### The shear modulus, minimum optical phonon frequency, maximum zone-centre phonon frequency without LO shift and formation energy of crystals that contain indium

Using PET-OMat-S in UPET 0.3.1, we obtain the shear modulus, minimum optical phonon frequency, maximum zone-centre phonon frequency without LO shift and formation energy of 12 crystals that contain indium. The table below lists the results.

```
crystal             shear modulus (GPa)  min. optical phonon at Γ (cm⁻¹)  max. phonon at Γ, no LO shift (cm⁻¹)  formation energy (eV/atom)
Sc4In3N7 (C2/m)                   109.8                            109.6                                 586.5                      -0.988
InB4P5 (Cm)                        95.1                             87.3                                 734.2                      -0.170
HfInFeCo (F-43m)                   89.5                            163.2                                 219.4                      -0.177
In8AsN7 (Fmm2)                     46.8                             66.6                                 516.5                       0.077
InCo2Ni (I4/mmm)                   45.8                            130.7                                 248.3                       0.149
In6AsN5 (P31m)                     45.1                             69.6                                 533.1                       0.062
InB2Sb3 (Imm2)                     37.9                             55.1                                 528.7                       0.372
In2B2SbAs2P (Pmm2)                 33.2                             46.2                                 538.5                       0.237
TiIn6W (C2/m)                      32.3                             52.2                                 175.6                       0.257
AlIn3Pt2 (Cmmm)                    26.7                             50.0                                 252.4                      -0.555
In4SbAsP2 (Amm2)                   25.6                             36.6                                 280.6                      -0.167
BaZrInSi2 (Cmmm)                   16.2                             29.9                                 422.5                      -0.286
```

Where the minimum optical phonon frequency is higher, the shear modulus is mostly higher too. An exception is HfInFeCo: its minimum optical phonon frequency of 163.2 cm⁻¹ is higher than that of Sc4In3N7 (109.6 cm⁻¹), while its shear modulus of 89.5 GPa is lower than that of Sc4In3N7 (109.8 GPa). Sc4In3N7 has the highest shear modulus in the table, 109.8 GPa, and BaZrInSi2 has the lowest, 16.2 GPa.